### Lead-doped crystals: calculated maximum gap near the Fermi level and substitution energy

For 7 lead-doped crystals, the maximum gap near the Fermi level and substitution energy were calculated in VASP at the r2SCAN+rVV10 level and are listed below.

```
crystal	crystal structure	defect	max. gap near the Fermi level (eV)	substitution energy (eV)
BN	P6_3/mmc	Pb-doped, cell of 48 atoms	3.3	8.142
Li3Sb	P6_3/mmc	Pb-doped, cell of 24 atoms	1.0	2.278
GeBi4Se7	P-3m1	Pb-doped, cell of 36 atoms	0.4	0.271
SiBi4Te7	P-3m1	Pb-doped, cell of 48 atoms	0.7	-0.047
Bi3SbTe5Se	Cm	Pb-doped, cell of 40 atoms	0.5	-0.291
HgSe	P3_221	Pb-doped, cell of 24 atoms	0.8	-0.421
GeSb4Te7	P-3m1	Pb-doped, cell of 48 atoms	0.2	-0.456
```

The largest maximum gap near the Fermi level in the table belongs to Pb-doped BN (3.3 eV), the smallest to Pb-doped GeSb4Te7 (0.2 eV). Crystals with a higher substitution energy mostly have a larger maximum gap near the Fermi level as well, though not in every case. One exception: Pb-doped GeBi4Se7 has the higher substitution energy (0.271 eV against -0.421 eV for Pb-doped HgSe), yet its maximum gap near the Fermi level (0.4 eV) is smaller than that of Pb-doped HgSe (0.8 eV). The 3 crystals that contain tellurium have a mean maximum gap near the Fermi level of 0.5 eV. The others average 1.4 eV.

Energies are for neutral defects, with the pure elements as the source and sink of atoms.